# Survey of defect formation energy, gap between filled and empty levels and maximum shift of a host atom across point defects in crystals that contain yttrium

Listed below are the defect formation energy, gap between filled and empty levels and maximum shift of a host atom of 14 point defects in crystals that contain yttrium, as obtained from calculations at the PBE level with the unnamed plane-wave code.

| crystal | crystal structure | defect | defect formation energy (eV) | gap between filled and empty levels (eV) | max. shift of a host atom (Å) |
|---|---|---|---|---|---|
| Y4Bi3Sb | Pm-3m | Sb-on-Bi antisite, cell of 32 atoms | −0.52 | 0.0 | 0.03 |
| Y2Si2O7 | C2/m | Si vacancy, cell of 32 atoms | 15.42 | 0.4 | 0.59 |
| YGaIn2N4 | Cm | Ga-on-Y antisite, cell of 32 atoms | 2.14 | 0.4 | 0.22 |
| YTaO4 | P2_1 | Ta-on-Y antisite, cell of 24 atoms | 4.57 | 0.1 | 0.28 |
| Y2Sc3N5 | I4/mmm | Sc vacancy (site 2 of 2), cell of 49 atoms | 8.44 | 0.0 | 0.29 |
| YAlGa4N6 | Cm | Al interstitial, cell of 37 atoms | 6.09 | 0.0 | 0.43 |
| Y2Sc3AlN6 | C2/m | N interstitial, cell of 37 atoms | 2.10 | 0.0 | 0.83 |
| Ba2YInTe5 | Cmc2_1 | Te-on-In antisite, cell of 36 atoms | 2.03 | 0.3 | 0.19 |
| YNiO3 | Pnma | O vacancy (4-fold site), cell of 39 atoms | 2.37 | 0.0 | 0.12 |
| YSc4N5 | C2/m | N vacancy (next to 4 Sc and 2 Y), cell of 49 atoms | 2.99 | 0.0 | 0.13 |
| Y2ScInN4 | I4/mmm | Y interstitial, cell of 33 atoms | 7.06 | 0.0 | 0.86 |
| YScGaN3 | P3m1 | Y-on-Ga antisite, cell of 24 atoms | −2.53 | 0.5 | 0.10 |
| YSc2InN4 | R3m | N vacancy (next to 3 In and 3 Y), cell of 31 atoms | 1.86 | 0.0 | 0.06 |
| LaYGeO5 | Pc | Ge vacancy (site 1 of 2), cell of 31 atoms | 8.76 | 0.3 | 1.01 |

For most pairs of crystals in the table, the one with the higher defect formation energy also has the larger maximum shift of a host atom. The Ta-on-Y antisite in YTaO4 and the N interstitial in Y2Sc3AlN6 go against this tendency. The Ta-on-Y antisite in YTaO4 has the higher defect formation energy of the two (4.57 eV against 2.10 eV). Yet its maximum shift of a host atom is smaller: 0.28 Å against 0.83 Å. With a defect formation energy of 15.42 eV, the Si vacancy in Y2Si2O7 stands at the top of the set. The Y-on-Ga antisite in YScGaN3 stands at the bottom, with −2.53 eV.